I ran MACE-MPA-0 calculations in MACE for 10 crystals that contain lithium, and the table below gives the volume per atom and formation energy that came out of them. The mean atomic mass is listed only for reference, since it follows from the formula rather than from the calculations. Calculations of this kind don't show whether all of these crystals can actually be made, and some of them exist only on paper.

| crystal | structure | volume per atom (Å³) | mean atomic mass (u) | formation energy (eV/atom) |
|---|---|---|---|---|
| LiAlO2 | P4_12_12 | 10.9 | 16 | -2.8708 |
| Li5TaO5 | C2/m | 10.1 | 27 | -2.4614 |
| LiTaNbAgO6 | C2 | 13.8 | 48 | -2.3547 |
| LiAsO3 | R-3 | 10.1 | 26 | -1.7198 |
| CsLiH4SO5 | Cm | 13.7 | 21 | -1.5562 |
| CsRbLi4I6 | C2/m | 37.6 | 84 | -1.4369 |
| LiSnO3 | P4mm | 13.8 | 35 | -1.4285 |
| LiInO | P4_222 | 17.1 | 46 | -1.0485 |
| LiCo4Bi2P | P4/mmm | 19.5 | 86 | -0.0216 |
| LiZrNbCu | Pmm2 | 16.7 | 64 | 0.1670 |

Averaged over the 7 crystals that contain oxygen, the volume per atom is 12.8 Å³, compared with 24.6 Å³ for the rest. The volume per atom follows the mean atomic mass fairly well, in the sense that crystals whose mean atomic mass is higher mostly have a larger volume per atom too. An example that does not follow the pattern is Li5TaO5, whose mean atomic mass of 27 u exceeds the 21 u of CsLiH4SO5, while the volume per atom of Li5TaO5 (10.1 Å³) is smaller than that of CsLiH4SO5 (13.7 Å³).